# Table of outward shift of the neighbours and maximum shift of a host atom for point defects in crystals that contain phosphorus

The outward shift of the neighbours and maximum shift of a host atom shown here for 9 point defects in crystals that contain phosphorus come from MACE-MPA-0 calculations run in MACE.

```
crystal     crystal structure                                            defect  mean outward shift of neighbours (Å)  max. shift of a host atom (Å)
ZrP                 rock salt                       P vacancy, cell of 31 atoms                                 0.093                          0.093
AlGa5As3P3                 Cm  As-on-P antisite (site 1 of 3), cell of 36 atoms                                 0.071                          0.084
ScRuP                   P-62m                      Ru vacancy, cell of 26 atoms                                -0.003                          0.120
RuP4                      P-1        Ru vacancy (site 1 of 2), cell of 29 atoms                                -0.030                          0.138
BP                zinc blende                 B-on-P antisite, cell of 54 atoms                                -0.102                          0.102
AlGa2InP4               P-4m2               Ga-on-In antisite, cell of 32 atoms                                -0.131                          0.134
InP                  wurtzite                      In vacancy, cell of 35 atoms                                -0.153                          0.162
Al5InP6                  P3m1         P vacancy (site 2 of 6), cell of 47 atoms                                -0.266                          0.413
Al2SbP                  P-4m2                      Sb vacancy, cell of 31 atoms                                -0.464                          0.628
```

The outward shift of the neighbours ranges from -0.464 Å for the Sb vacancy in Al2SbP up to 0.093 Å for the P vacancy in ZrP. The outward shift of the neighbours and the maximum shift of a host atom mostly move in opposite directions, so a larger outward shift of the neighbours usually means a smaller maximum shift of a host atom. The P vacancy in ZrP and the As-on-P antisite in AlGa5As3P3 go against the trend. With 0.093 Å against 0.071 Å, the P vacancy in ZrP has the larger outward shift of the neighbours, yet its maximum shift of a host atom of 0.093 Å is larger than the 0.084 Å of the As-on-P antisite in AlGa5As3P3.